Screening of crystals of space group P4/mmm by bulk modulus and elastic constant C13

Here are 17 crystals of space group P4/mmm with their bulk modulus and elastic constant C13. Every value was computed with PET-OMat-S+D3(BJ), and the runs were done in UPET.

| crystal | bulk modulus (GPa) | C13 (GPa) |
|---|---|---|
| Sc2AlGaN4 | 209.37 | 119 |
| ScAl2InN4 | 208.71 | 136 |
| Al2GaInN4 | 198.11 | 131 |
| Sc5InN6 | 197.35 | 109 |
| YSc5N6 | 192.29 | 91 |
| Sc2AlInN4 | 190.15 | 107 |
| YSc2AlN4 | 187.43 | 101 |
| ScInN2 | 185.20 | 118 |
| YAlN2 | 180.93 | 93 |
| YScN2 | 174.58 | 80 |
| BaZr2PbO6 | 158.01 | 86 |
| BaCaZr2O6 | 157.10 | 76 |
| BaSrZr2O6 | 155.91 | 77 |
| LiMg6InO8 | 154.43 | 97 |
| CsRbSn2I6 | 17.59 | 5 |
| CsRbCa2I6 | 17.20 | 6 |
| K2NiCl4 | 15.86 | 9 |

There is a general tendency for a higher bulk modulus to come with a higher elastic constant C13, with some exceptions. Not every crystal fits, though. LiMg6InO8 has an elastic constant C13 of 97 GPa against 80 GPa for YScN2, but its bulk modulus, at 154.43 GPa, is lower than the 174.58 GPa of YScN2.